**Sheets that contain sulfur: layer spacing, ionisation energy and minimum direct gap**

For 12 sheets that contain sulfur, the layer spacing, ionisation energy and minimum direct gap were calculated with r2SCAN+D3(BJ)-ATM in the unnamed code. The results are listed in the table below.

| crystal | form | layer spacing (Å) | ionisation energy (eV) | minimum direct gap (eV) |
|---|---|---|---|---|
| ZrS3 | 2 layers | 8.971 | 6.29 | 1.5 |
| SnS2 | 5 layers | 6.006 | 7.05 | 2.1 |
| Li3AlGa2S6 | 3 layers | 5.145 | 7.08 | 2.8 |
| W2SeS3 | 2 layers | 6.495 | 5.69 | 1.8 |
| BiSbS3 | 3 layers | 9.288 | 5.98 | 1.1 |
| CaBiS2F | 2 layers | 13.772 | 5.03 | 0.8 |
| ZrHfSn2S8 | 2 layers | 5.988 | 6.92 | 1.9 |
| GaS | 2 layers | 7.816 | 6.17 | 2.8 |
| MoSeS | 4 layers | 6.490 | 5.34 | 1.6 |
| WSeS | 2 layers | 6.545 | 5.29 | 1.8 |
| ZrHfS4 | 2 layers | 5.913 | 6.73 | 1.5 |
| WS2 | 2 layers | 6.281 | 5.53 | 1.9 |

No crystal in the table exceeds the ionisation energy of Li3AlGa2S6, which is 7.08 eV, and none falls below that of CaBiS2F, which is 5.03 eV. As a rule, a higher ionisation energy goes with a smaller layer spacing, though not in every case. The tendency does not hold for ZrS3 and MoSeS. The ionisation energy of ZrS3, 6.29 eV, is higher than that of MoSeS, 5.34 eV, but its layer spacing, 8.971 Å, is larger than the 6.490 Å of MoSeS. Averaged over the 3 crystals that contain selenium, the ionisation energy is 5.44 eV, compared with 6.31 eV for the rest.